We calculated the net spin moment per atom and band gap of 13 crystals that contain nickel. The method was HSE06. The calculations ran in VASP 6.6.1. Structure relaxation was done separately, with PBEsol. Note the difference between the columns. The mean atomic mass follows from the formula, not from the calculations.

\begin{tabular}{lrrrr}
\hline
crystal & structure & mean atomic mass (u) & net moment per atom (μB) & band gap (eV) \\
\hline
AlNiF5 & Immm & 25.81 & 0.0 & 5.96 \\
Fe2CoNi4Pd & P4/mmm & 63.98 & 1.4 & 0.00 \\
NaNiF3 & Cmcm & 27.74 & 0.4 & 6.06 \\
NiO & zinc blende & 37.35 & 1.0 & 0.00 \\
NiF2 & rutile & 32.23 & 0.0 & 5.98 \\
Na2NiO2 & P-3m1 & 27.33 & 0.3 & 0.00 \\
KNiF3 & cubic perovskite & 30.96 & 0.4 & 5.25 \\
NiCN2 & Cmcm & 24.68 & 0.0 & 3.22 \\
K2NiO2 & I4/mmm & 33.78 & 0.4 & 3.61 \\
Nd2NiO4 & I4/mmm & 58.74 & 0.9 & 0.00 \\
CoNi & P4/mmm & 58.81 & 1.3 & 0.00 \\
RbNiCl3 & P6\_3/mmc & 50.10 & 0.4 & 3.98 \\
NiCl3 & R-3c & 41.26 & 0.2 & 0.00 \\
\hline
\end{tabular}

Averaged over the 4 crystals that contain fluorine, the net spin moment per atom is 0.2 μB. Averaged over the others, it is 0.7 μB. As a rule, a larger net spin moment per atom goes with a higher mean atomic mass in this table. Compare NaNiF3 with NiCl3. NaNiF3 has a net spin moment per atom of 0.4 μB, NiCl3 one of 0.2 μB. Still, NaNiF3 has a lower mean atomic mass, with 27.74 u against 41.26 u.